For 8 crystals that contain hafnium we calculated the volume per atom and density of states near the Fermi level with PBEsol in GPAW, and the table collects the results.

| crystal | structure | volume per atom (Å³) | DOS within 0.2 eV of the Fermi level (states/eV per atom) |
|---|---|---|---|
| HfTiSi2 | Cmmm | 15.68 | 0.50 |
| HfTiSi2Ge2 | F222 | 15.67 | 0.34 |
| HfCu2P2 | P-3m1 | 14.98 | 0.13 |
| Hf2BC | R-3m | 13.02 | 0.38 |
| ZrHfC2 | P4/nmm | 12.49 | 0.14 |
| ZrHf2C2N | P-3m1 | 12.18 | 0.17 |
| HfSi3N4 | P4/mmm | 11.97 | 0.36 |
| HfMo2N3 | Immm | 10.59 | 0.47 |

The density of states near the Fermi level spans from 0.13 states/eV per atom for HfCu2P2 up to 0.50 states/eV per atom for HfTiSi2. The density of states near the Fermi level and the volume per atom seem unrelated for these crystals, at least in any way the table makes clear. The 3 crystals that contain silicon have a mean density of states near the Fermi level of 0.40 states/eV per atom. For the rest, the mean is 0.26 states/eV per atom.